This covers 6 elemental crystals. For each one the table gives elastic constant C11, Young's modulus, mean nearest-neighbour distance and elastic constant C12, calculated with revPBE+D3(BJ) in CP2K.

| crystal | structure | C11 (GPa) | Young's modulus (GPa) | mean nearest-neighbour distance (Å) | C12 (GPa) |
|---|---|---|---|---|---|
| Se | P3_221 | 51.3 | 63 | 2.4686 | 9.9 |
| Al | fcc | 152.5 | 124 | 2.7725 | 66.7 |
| Ag | fcc | 145.1 | 106 | 2.8636 | 103.9 |
| Te | P3_221 | 64.7 | 68 | 2.9314 | 12.4 |
| Cd | hcp | 129.9 | 63 | 2.9464 | 51.2 |
| Tl | hcp | 35.8 | 21 | 3.4046 | 28.1 |

There is a rough trend. A higher Young's modulus mostly comes with a higher elastic constant C11. Cd and Te are a counterexample. With 68 GPa against 63 GPa, Te has the higher Young's modulus. But its elastic constant C11 is lower: 64.7 GPa, against 129.9 GPa for Cd. For Young's modulus, Al is at the top with 124 GPa. Tl is at the bottom with 21 GPa.